Crystals of three elements: band gaps

For 13 crystals of three elements, the band gaps were calculated with HSE06@PBE using GPAW 26.7.0, and the results are collected in the table below. Structural relaxation was done beforehand, with PBE. The mean atomic mass is not a result of the calculations. It follows directly from the chemical formula.

| crystal | structure | band gap (eV) | mean atomic mass (u) |
|---|---|---|---|
| TaO2F | P4_2/mmc | 3.875 | 57.99 |
| LiTaO3 | R-3 | 6.225 | 47.18 |
| CaMg2Bi2 | P-3m1 | 1.030 | 101.33 |
| W3MoO12 | R-3 | 1.984 | 52.47 |
| Ag2CO3 | P2_1/m | 1.799 | 45.96 |
| LaAlO3 | P6_3/mmc | 4.900 | 42.78 |
| GeSn3O8 | P2/m | 2.299 | 46.40 |
| AuAsO3 | C2/c | 2.443 | 63.98 |
| CaLiF3 | cubic perovskite | 8.949 | 20.80 |
| LiBiTe2 | R3m | 0.992 | 117.78 |
| Cd4SeS3 | Cm | 1.718 | 78.10 |
| LaNbO4 | P2_1/c | 4.003 | 49.30 |
| ZrTeO | P2_13 | 2.168 | 78.27 |

As the band gap becomes larger, the mean atomic mass mostly becomes lower, with some exceptions. Compare TaO2F with Ag2CO3: TaO2F has the larger band gap (3.875 eV against 1.799 eV) but the higher mean atomic mass (57.99 u against 45.96 u). The 3 crystals that contain lithium have a mean band gap of 5.389 eV, compared with 2.622 eV for the others. CaLiF3 has the largest band gap in the table, at 8.949 eV, whereas the smallest band gap belongs to LiBiTe2, at 0.992 eV.